The following table holds effective electron mass and effective hole mass of 16 crystals of space group Pmm2, as computed with PBE in SIESTA.

| crystal | electron mass (mₑ) | hole mass (mₑ) |
|---|---|---|
| Ga3AlAs4 | 0.04 | 0.1 |
| Cd8Te6SeS | 0.06 | 0.2 |
| Zr3HfS8 | 0.18 | 0.4 |
| YSc2InN4 | 0.26 | 0.5 |
| Y2Sc3AlIn2N8 | 0.33 | 0.4 |
| Y2Sc3Al3N8 | 0.34 | 0.4 |
| ZrHf2GeO8 | 0.35 | 1.3 |
| ZrHf2SiO8 | 0.40 | 1.4 |
| LiAgGeO3 | 0.41 | 1.0 |
| LaNbPb2O6 | 0.42 | 1.0 |
| ZrHf2SnO8 | 0.45 | 1.4 |
| Ba2SrZr3O9 | 0.52 | 1.4 |
| Sr2ScTaO6 | 0.53 | 1.5 |
| Ba2Ti2SO5 | 0.57 | 1.0 |
| TiSnPb2O6 | 0.64 | 0.6 |
| TaNbO5 | 0.68 | 2.0 |

The effective hole mass and the effective electron mass tend to rise together here: a larger effective hole mass usually comes with a larger effective electron mass. ZrHf2SiO8 and TiSnPb2O6 do not fit the tendency. With the larger effective hole mass (1.4 mₑ against 0.6 mₑ), ZrHf2SiO8 still has the smaller effective electron mass (0.40 mₑ against 0.64 mₑ). One more counterexample comes from ZrHf2SnO8 and Ba2Ti2SO5. For effective hole mass, we get 1.4 mₑ for ZrHf2SnO8 and 1.0 mₑ for Ba2Ti2SO5. For effective electron mass, we get 0.45 mₑ for ZrHf2SnO8 and 0.57 mₑ for Ba2Ti2SO5. So ZrHf2SnO8 has the larger effective hole mass but the smaller effective electron mass. We follow one element down its group while the rest stays fixed: ZrHf2SiO8 0.40 mₑ, ZrHf2GeO8 0.35 mₑ, ZrHf2SnO8 0.45 mₑ. The effective electron mass shows no steady trend. We split the table: 10 crystals contain oxygen and average 0.50 mₑ for the effective electron mass, the remaining ones 0.20 mₑ.